This entry collects calculated values of the ionisation energy, electron affinity and minimum direct gap for 13 films that contain tin. All calculations were carried out in CP2K 2026.2 at the PBE level. The calculations start from structures that had already been relaxed at the PBEsol level.

```
crystal         crystal structure                     film  ionisation energy (eV)  electron affinity (eV)  minimum direct gap (eV)
SnSiO4(010)                  Cmmm                    9.7 Å                   6.920                    5.55                     1.40
ZnSn2O5(001)                 Cmcm                   15.4 Å                   6.477                    5.72                     0.82
Mg2SnS3(010)                 Immm                   13.7 Å                   4.526                    3.40                     1.21
Ti2GeSnO8(010)               Immm                    9.8 Å                   7.442                    6.54                     0.90
CdSnO3(001)                  Pnma                   11.0 Å                   6.574                    5.89                     0.75
SnS2(001)                   Fd-3m                    5.2 Å                   5.912                    4.64                     1.41
Ba2SnO4(001)                    –  13 Å, Ba at the surface                   3.622                    1.23                     2.42
ZnSnO3(001)                     –   12 Å, O at the surface                   7.947                    6.36                     1.67
GeSnN2(010)                  Ima2                    3.8 Å                   4.899                    4.02                     1.18
Si2Ge3Sn(010)                Imm2          6.1 Å, H-capped                   4.347                    3.35                     1.16
Ge2SnC3(010)                 Imm2         20.0 Å, H-capped                   4.227                    2.69                     1.60
Sr2HfSnO6(100)               I4/m                   11.4 Å                   6.135                    3.49                     2.66
Sn2TeSe(11-20)               R-3m                    8.6 Å                   4.434                    3.91                     0.62
```

Of all entries, the ionisation energy is highest for ZnSnO3(001) and lowest for Ba2SnO4(001), the values being 7.947 eV and 3.622 eV respectively. For most pairs of crystals in the table, the one with the larger electron affinity also has the higher ionisation energy. An exception is GeSnN2(010) compared with Sr2HfSnO6(100): its electron affinity is larger, 4.02 eV against 3.49 eV, yet its ionisation energy, 4.899 eV, is lower than the 6.135 eV of Sr2HfSnO6(100).